## Minimum direct gaps of crystals that contain yttrium

For 7 crystals that contain yttrium, minimum direct gaps were calculated with PBE in Quantum ESPRESSO and are tabulated below. The underlying crystal structures were obtained by relaxation with PBEsol. The mean atomic mass is not a calculated result but follows from the formula.

| crystal | structure | mean atomic mass (u) | minimum direct gap (eV) |
|---|---|---|---|
| Y3Sc2Al3N8 | Cm | 34.35 | 0.90 |
| Y4AlN5 | R-3m | 45.26 | 0.95 |
| YCu3Te3 | R-3 | 94.62 | 1.01 |
| YSc2Al3N6 | C2 | 28.65 | 1.72 |
| Y3Al2GaN6 | P3m1 | 39.54 | 1.80 |
| YTaO4 | P-4m2 | 55.64 | 2.90 |
| Y3Ge6N11 | P4bm | 42.83 | 2.95 |

The minimum direct gap is largest for Y3Ge6N11, at 2.95 eV, and smallest for Y3Sc2Al3N8, at 0.90 eV. No clear trend links the minimum direct gap to the mean atomic mass for these crystals.